Crystals that contain silicon: calculated band gap and effective hole mass

The table below lists 12 crystals that contain silicon together with their band gap and effective hole mass, all of which were calculated with rSCAN in VASP 6.6.1.

| crystal | band gap (eV) | hole mass (mₑ) |
|---|---|---|
| Si3Ge5Sn2 (I-4m2) | 0.3 | 0.088 |
| Si4GeSn (I-4m2) | 0.4 | 0.164 |
| Zr3Si5C8 (P-4) | 0.7 | 0.815 |
| Si3Ge7 (R3m) | 0.7 | 0.116 |
| SiSn (zinc blende) | 0.7 | 0.106 |
| Hf3Si5C8 (P-4) | 0.8 | 0.885 |
| Ti4PdPt3Si2Sn2 (Cmm2) | 0.9 | 0.773 |
| HfPtSi (half-Heusler) | 1.5 | 0.403 |
| TiSiC2 (R3m) | 1.5 | 1.371 |
| TiSi2GeO8 (Immm) | 2.1 | 1.466 |
| Si2GeSnO8 (Pmmm) | 3.2 | 1.440 |
| Si3N4 (P6_3/m) | 5.0 | 1.019 |

If we order the crystals by band gap, we see that those with a larger band gap mostly also have a larger effective hole mass, though not in every case. Compare HfPtSi with Hf3Si5C8: HfPtSi has the larger band gap, 1.5 eV against 0.8 eV, while its effective hole mass of 0.403 mₑ is smaller than the 0.885 mₑ of Hf3Si5C8.